Density and mean nearest-neighbour distance across crystals of space group Pmn2_1

Below are density and mean nearest-neighbour distance of 18 crystals of space group Pmn2_1. None of the values is measured. They were computed in VASP 6.6.1 with PBE. Unlike the other columns, the mean atomic mass is taken from the formula.

| crystal | density (g/cm³) | mean atomic mass (u) | mean nearest-neighbour distance (Å) |
|---|---|---|---|
| GaAlP2 | 3.156 | 39.66 | 2.380 |
| MgCu2SiS4 | 3.350 | 38.47 | 2.231 |
| Si2GeC | 3.691 | 35.20 | 2.032 |
| Ga2PCl | 4.042 | 51.47 | 2.391 |
| MnCu2GeS4 | 4.099 | 47.86 | 2.297 |
| Li3TaO4 | 4.746 | 33.22 | 1.913 |
| In2SbP | 5.109 | 95.59 | 2.647 |
| TiNiSi2 | 5.154 | 40.68 | 2.423 |
| ZnCdTe2 | 5.478 | 108.25 | 2.724 |
| CuAgAs2Te2 | 5.771 | 96.08 | 2.531 |
| Ti2CoAuP2 | 8.033 | 68.93 | 2.425 |
| FePdB2 | 8.377 | 45.97 | 1.995 |
| CoIrSi2 | 9.747 | 76.83 | 2.333 |
| Lu2Ru2SiGe | 10.208 | 108.80 | 2.611 |
| InNi2Bi | 10.237 | 110.30 | 2.638 |
| Hf2SiPb | 11.662 | 148.07 | 2.722 |
| CoPtB2 | 11.879 | 68.91 | 1.964 |
| Co2ReWP2 | 12.597 | 91.64 | 2.230 |

Sorting by density roughly sorts by mean atomic mass too. The crystals with a higher density mostly show a higher mean atomic mass. Not every pair fits. For CoPtB2, the density is 11.879 g/cm³, higher than the 5.478 g/cm³ of ZnCdTe2. Its mean atomic mass of 68.91 u is lower than the 108.25 u of ZnCdTe2. ZnCdTe2 is less dense than CoPtB2. This holds despite its heavier atoms. The volume per atom of ZnCdTe2 is 32.81 Å³. For CoPtB2 it is 9.63 Å³. Since density is mean atomic mass divided by volume per atom, this explains the result. In2SbP and TiNiSi2 match closely in density (5.109 g/cm³, 5.154 g/cm³). They part clearly in mean atomic mass (95.59 u, 40.68 u).